We calculated the maximum gap near the Fermi level, outward shift of the neighbours and maximum atomic spin moment of 7 chlorine vacancies with PBE, using Quantum ESPRESSO 7.5, and collected the results in the table below.

| crystal | crystal structure | defect | max. gap near the Fermi level (eV) | mean outward shift of neighbours (Å) | max. spin moment of an atom (μB) |
|---|---|---|---|---|---|
| CsK3Cl4 | Pm-3m | Cl vacancy (next to 6 K), cell of 31 atoms | 3.70 | 0.08 | 0.01 |
| CsRbClF | P4mm | Cl vacancy, cell of 31 atoms | 3.94 | -0.01 | 0.02 |
| CsSrCl3 | Cmcm | Cl vacancy (4-fold site), cell of 29 atoms | 4.12 | -0.05 | 0.03 |
| CsMgCl3 | P6_3/mmc | Cl vacancy, cell of 29 atoms | 3.55 | -0.04 | 0.06 |
| CdCl2 | – | Cl vacancy, sheet, cell of 35 atoms | 2.73 | -0.02 | 0.06 |
| Au2BrCl | I4_1md | Cl vacancy, −2.4% biaxial strain in the (001) plane, cell of 31 atoms | 1.33 | 0.14 | 0.11 |
| K3Mn2Cl7 | I4/mmm | Cl vacancy (site 3 of 3), cell of 23 atoms | 1.15 | 0.29 | 4.09 |

The maximum gap near the Fermi level and the maximum atomic spin moment mostly move in opposite directions here. A crystal with a larger maximum gap near the Fermi level usually has a smaller maximum atomic spin moment. For the Cl vacancy in CsSrCl3 against the Cl vacancy in CsK3Cl4 it works the other way: the larger maximum gap near the Fermi level belongs to the Cl vacancy in CsSrCl3 (4.12 eV against 3.70 eV), but the maximum atomic spin moment of the Cl vacancy in CsSrCl3 is larger (0.03 μB against 0.01 μB). For the maximum gap near the Fermi level, the range runs from 1.15 eV for the Cl vacancy in K3Mn2Cl7 up to 4.12 eV for the Cl vacancy in CsSrCl3. The 4 crystals that contain caesium have a mean maximum gap near the Fermi level of 3.83 eV, compared with 1.74 eV for the others.